### Calculated volume per atom, maximum atomic spin moment and formation energy for crystals of space group Pnma

I ran PBE+U calculations in VASP on 6 crystals of space group Pnma, and the table below collects their volume per atom, maximum atomic spin moment and formation energy. Mean atomic masses come from the chemical formulas and are not part of the computed results.

```
crystal,volume per atom (Å³),max. spin moment of an atom (μB),formation energy (eV/atom),mean atomic mass (u)
MnSeO4F,13.93,3.9,-1.606,31.0
EuCoGe,19.00,6.7,-0.288,94.5
FeSO4,12.41,3.8,-1.862,25.3
GdZn3As3,20.96,6.9,-0.494,82.6
LiMnCuO2,11.26,4.2,-1.299,31.5
LiNiCuO2,10.49,1.3,-1.044,32.2
```

Where the maximum atomic spin moment is larger, the volume per atom is usually larger too. I note an exception in LiMnCuO2 and MnSeO4F. The maximum atomic spin moment is 4.2 μB for LiMnCuO2 and 3.9 μB for MnSeO4F, and the volume per atom is 11.26 Å³ and 13.93 Å³, so the volume per atom of LiMnCuO2 is smaller. GdZn3As3 has the largest volume per atom here (20.96 Å³), while LiNiCuO2 has the smallest (10.49 Å³).